**Crystals of space group R3m and their elastic constant C11, Debye temperature and mean nearest-neighbour distance**

We calculated the elastic constant C11, Debye temperature and mean nearest-neighbour distance of 9 crystals of space group R3m. The method was PBEsol. The calculations ran in GPAW.

| crystal | C11 (GPa) | elastic Debye temperature (K) | mean nearest-neighbour distance (Å) |
|---|---|---|---|
| CsGeI3 | 33 | 131.3 | 3.09 |
| SnPbSeS | 98 | 240.3 | 2.92 |
| Cs2TeBr3Cl3 | 20 | 128.6 | 2.87 |
| Hg2TeSe | 69 | 138.8 | 2.70 |
| CuAuI2 | 55 | 124.3 | 2.62 |
| Mg2TeS | 68 | 236.5 | 2.54 |
| HfFe2MoSb2 | 283 | 370.0 | 2.48 |
| AlInP2 | 134 | 375.0 | 2.41 |
| GaBSbAs | 167 | 384.1 | 2.22 |

The elastic constant C11 and the mean nearest-neighbour distance tend to move in opposite directions. There may be exceptions. Not every pair follows the trend. For SnPbSeS, the elastic constant C11 is 98 GPa and the mean nearest-neighbour distance is 2.92 Å. For CuAuI2, they are 55 GPa and 2.62 Å. So SnPbSeS has the higher elastic constant C11 but the larger mean nearest-neighbour distance. The largest mean nearest-neighbour distance in the table belongs to CsGeI3, at 3.09 Å. The smallest belongs to GaBSbAs, at 2.22 Å.